The following table gathers 15 crystals that contain nickel, together with their density of states near the Fermi level and density as calculated at the PBEsol level in GPAW 26.7.0.

```
crystal	structure	DOS within 0.2 eV of the Fermi level (states/eV per atom)	density (g/cm³)
Ni2AuBi	Heusler	0.5	14.05
MnFeNiPt	Pmmm	1.1	12.46
NiPdPtSi	Pmc2_1	0.6	11.91
Ni3Pd	Cmmm	1.6	10.10
Ni2Ir2Si3Ge	Pm	0.3	10.10
HfNiSiGe	Pmn2_1	0.3	9.51
Al5CoNi2Pt2	C2/m	0.4	9.09
Y2NiRu3	R-3m	0.7	9.01
ZrInNi2	Heusler	0.8	8.91
Mn2CoNi	Pmmm	1.4	8.88
CoNi2Sn6	I4/mmm	0.4	8.42
TiGaNi2	Heusler	0.8	7.92
ZnGa4Ni	C2/m	0.3	6.87
Al3Ni5	Cmmm	0.4	6.83
CoNiSi2	P2_1	0.4	6.64
```

If you compare the density with the density of states near the Fermi level, you will not find a consistent pattern in this table. Although the density of ZrInNi2 (8.91 g/cm³) is close to that of Mn2CoNi (8.88 g/cm³), the density of states near the Fermi level is 0.8 states/eV per atom for ZrInNi2 and 1.4 states/eV per atom for Mn2CoNi. A mean density of 11.15 g/cm³ is found for the 3 crystals that contain platinum, against 8.94 g/cm³ for all the others.

The calculations cannot tell us whether each of these crystals can be made, and a few of them exist only on paper.